The table below holds the effective electron mass, effective hole mass and mean nearest-neighbour distance of 10 crystals that contain gallium, obtained from r2SCAN calculations performed in the unnamed code.

\begin{tabular}{lrrr}
\hline
crystal & electron mass (mₑ) & hole mass (mₑ) & mean nearest-neighbour distance (Å) \\
\hline
Al2Ga3InSb6 (Cm) & 0.04 & 0.085 & 2.67 \\
AlGa4As5 (R3m) & 0.07 & 0.144 & 2.45 \\
GaInS3 (P6\_3/mmc) & 0.07 & 0.124 & 2.46 \\
Ga6SbAs2P3 (Pm) & 0.09 & 0.176 & 2.40 \\
Ga2Cu2SeS3 (C2) & 0.15 & 0.394 & 2.30 \\
AlGa3P2N2 (Cm) & 0.17 & 0.458 & 2.04 \\
GaInO3 (Cm) & 0.21 & 1.861 & 1.94 \\
Sc5GaN6 (C2/m) & 0.28 & 0.373 & 2.21 \\
Sc6AlGa3N10 (Amm2) & 0.29 & 0.341 & 2.14 \\
Be2GaCuS4 (I-42m) & 0.51 & 0.655 & 2.17 \\
\hline
\end{tabular}

A larger effective hole mass mostly goes with a smaller mean nearest-neighbour distance. Ga2Cu2SeS3 departs from this trend: its effective hole mass of 0.394 mₑ exceeds the 0.341 mₑ of Sc6AlGa3N10, yet its mean nearest-neighbour distance of 2.30 Å is larger than the 2.14 Å of Sc6AlGa3N10. GaInO3 has the largest effective hole mass in the table at 1.861 mₑ, while Al2Ga3InSb6 has the smallest at 0.085 mₑ.